For 17 crystals that contain arsenic we list here the Poisson's ratio, volume per atom, Debye temperature and bulk modulus, which were obtained from calculations with LDA, carried out in VASP 6.6.1.

```
crystal       structure  Poisson's ratio  volume per atom (Å³)  elastic Debye temperature (K)  bulk modulus (GPa)
OsAs2              Pnnm             0.22                16.698                            439                 192
NbAs             I4_1md             0.28                16.899                            439                 186
RuAs2              Pnnm             0.23                16.343                            486                 177
FeAs2              Pnnm             0.20                14.446                            544                 169
PtAs2              C2/c             0.29                19.237                            292                 110
ScAs          rock salt             0.25                19.308                            421                  99
Al3Ga3As5P         P3m1             0.26                21.884                            376                  78
Y4As2S3           P-6m2             0.30                24.020                            309                  73
Al3In3As5P         P3m1             0.29                24.460                            308                  69
CaAgAs         P6_3/mmc             0.27                20.846                            298                  68
AlGaIn2As4         Pmm2             0.28                24.755                            291                  67
MgZnGe2As4          I-4             0.29                23.055                            301                  67
In2AsP             P3m1             0.30                26.088                            266                  65
Al2SbAs           P-4m2             0.27                25.520                            327                  64
SrAgAs         P6_3/mmc             0.25                23.286                            282                  63
AlGaIn2SbAs3       Pmm2             0.28                26.159                            273                  62
Ge3As4            P-43m             0.26                22.204                            287                  58
```

- The bulk modulus broadly follows the Debye temperature, so that crystals whose Debye temperature is higher tend to have a bulk modulus that is higher too.
- Compare Al2SbAs and PtAs2. Although the Debye temperature of Al2SbAs is higher (327 K against 292 K), its bulk modulus (64 GPa) is lower than the 110 GPa of PtAs2.
- The highest bulk modulus in the table belongs to OsAs2 and the lowest to Ge3As4, the two values being 192 GPa and 58 GPa.